The density and mean nearest-neighbour distance of crystals that contain tantalum from calculation

Below are the density and mean nearest-neighbour distance of 7 crystals that contain tantalum. They were calculated, not measured. The method was MS-PBEl, and the program was VASP 6.6.1. The column of mean atomic mass was not calculated. It is derived from each formula.

| crystal | structure | density (g/cm³) | mean atomic mass (u) | mean nearest-neighbour distance (Å) |
|---|---|---|---|---|
| Ta2S5 | C2/m | 3.935 | 75 | 2.30 |
| Ta2Se5 | C2/m | 4.999 | 108 | 2.42 |
| TaNb3B4 | Pm-3m | 8.605 | 63 | 2.30 |
| TaWSi2Ge2 | Cmmm | 10.670 | 94 | 2.67 |
| Ta3NbB4 | Pm-3m | 11.715 | 85 | 2.29 |
| TaW2B6 | R-3m | 12.682 | 68 | 1.95 |
| TaB | rock salt | 13.285 | 96 | 2.29 |

The mean nearest-neighbour distance and the density tend to move in opposite directions. This holds for most entries. An exception appears with TaWSi2Ge2 and Ta2S5. With 2.67 Å, TaWSi2Ge2 has the larger mean nearest-neighbour distance, while Ta2S5 has 2.30 Å. The density of TaWSi2Ge2, 10.670 g/cm³, is higher than the 3.935 g/cm³ of Ta2S5. Ta2S5 and Ta3NbB4 are close in mean nearest-neighbour distance, with 2.30 Å and 2.29 Å. They are far apart in density, with 3.935 g/cm³ and 11.715 g/cm³. Sorted by mean nearest-neighbour distance, the table starts with TaW2B6 at 1.95 Å. It ends with TaWSi2Ge2 at 2.67 Å.